# Density of states near the Fermi level and maximum atomic spin moment of films with (110) faces that contain silicon

We calculated the density of states near the Fermi level and maximum atomic spin moment of 6 films with (110) faces that contain silicon with r2SCAN, using VASP. The results are shown in the table below. The crystal structures used here were relaxed beforehand with a different method, PBE.

| crystal | crystal structure | film | DOS within 0.2 eV of the Fermi level (states/eV per atom) | max. spin moment of an atom (μB) |
|---|---|---|---|---|
| TiV3Co3Si2(110) | – | 12 Å, Ti at the surface | 0.350 | 1.135 |
| V3GaCo3Si2(110) | – | 12 Å, Ga at the surface | 0.365 | 1.734 |
| CoMoSi(110) | half-Heusler | 5.9 Å | 0.532 | 0.001 |
| NiMoSi(110) | half-Heusler | 9.9 Å | 0.764 | 1.304 |
| Mn3Si(110) | Fm-3m | 8.0 Å | 0.851 | 3.216 |
| FeRu2Si(110) | Heusler | 4.2 Å | 0.867 | 3.244 |

Among these crystals, the maximum atomic spin moment is largest for FeRu2Si(110), where it reaches 3.244 μB. It is smallest for CoMoSi(110), at 0.001 μB. The density of states near the Fermi level and the maximum atomic spin moment tend to go together here. In most cases, a crystal whose density of states near the Fermi level is higher also has a maximum atomic spin moment that is larger, although there can be exceptions. CoMoSi(110) does not follow this pattern. Its density of states near the Fermi level of 0.532 states/eV per atom is higher than the 0.350 states/eV per atom of TiV3Co3Si2(110), yet its maximum atomic spin moment, 0.001 μB, is smaller than that of TiV3Co3Si2(110) (1.135 μB). If we pick out the 3 crystals that contain cobalt, their mean maximum atomic spin moment comes to 0.957 μB. The others have a mean maximum atomic spin moment of 2.588 μB.